Calculated mean nearest-neighbour distance, density of states near the Fermi level and density of crystals of space group Imm2

All mean nearest-neighbour distance, density of states near the Fermi level and density values for the 8 crystals of space group Imm2 below were calculated in CP2K at the LDA level.

| crystal | mean nearest-neighbour distance (Å) | DOS within 0.2 eV of the Fermi level (states/eV per atom) | density (g/cm³) |
|---|---|---|---|
| AlIn2AsN2 | 2.0582 | 0.034 | 5.9 |
| Ge2C | 2.0337 | 0.066 | 6.1 |
| Si5C | 2.0406 | 0.067 | 2.7 |
| Si5Ge2C3 | 1.9831 | 0.134 | 4.1 |
| Cu2GeSe3 | 2.3576 | 0.145 | 5.8 |
| Zn2SnSeS2 | 2.5381 | 0.210 | 5.8 |
| Si4SnC | 2.1815 | 0.219 | 3.8 |
| Ti3MoN2 | 1.9957 | 0.673 | 6.2 |

- The mean nearest-neighbour distance ranges from 1.9831 Å for Si5Ge2C3 up to 2.5381 Å for Zn2SnSeS2.
- Within this set, knowing the density of a crystal says little about its mean nearest-neighbour distance.
- AlIn2AsN2 and Zn2SnSeS2 nearly match in density, at 5.9 g/cm³ and 5.8 g/cm³, but not in mean nearest-neighbour distance, where they give 2.0582 Å and 2.5381 Å.